## Calculated transverse speed of sound, shear modulus, bulk modulus and density for crystals that contain vanadium

The table lists the transverse speed of sound, shear modulus, bulk modulus and density of 11 crystals that contain vanadium, all calculated with PET-OMAD-S in UPET.

```
crystal    structure  transverse speed of sound (km/s)  shear modulus (GPa)  bulk modulus (GPa)  density (g/cm³)
TaV4            C2/m                               1.6                   22               166.8              9.2
V2O3            R-3m                               2.9                   23                80.5              2.8
Sr3VPO8          R3m                               3.0                   41                88.5              4.6
VGaO4           Cmcm                               3.6                   58                98.9              4.4
VAlO4           Cmcm                               4.9                   87               110.4              3.6
ZrTiV2Si4         Pm                               4.4                   98               156.4              5.1
VW3             Cmmm                               2.5                  104               264.0             16.6
VSi3C4          P3m1                               5.8                  123               211.1              3.6
VWN           P4/nmm                               3.3                  135               302.8             12.7
TaVC2          P-6m2                               3.7                  148               316.1             10.8
Hf2Ti3VN6         Cm                               4.1                  150               253.9              8.8
```

The density spans from 2.8 g/cm³ for V2O3 to 16.6 g/cm³ for VW3. Crystals with a higher bulk modulus mostly have a higher density as well. An exception appears between VSi3C4 (bulk modulus 211.1 GPa, density 3.6 g/cm³) and Sr3VPO8 (bulk modulus 88.5 GPa, density 4.6 g/cm³). The bulk modulus is higher for VSi3C4, but its density is lower. Likewise, TaVC2 has a higher bulk modulus than VW3 (316.1 GPa against 264.0 GPa), and still its density is lower: 10.8 g/cm³ for TaVC2, 16.6 g/cm³ for VW3. Averaged over the 4 crystals that contain oxygen, the density is 3.9 g/cm³. The remaining crystals average 9.5 g/cm³.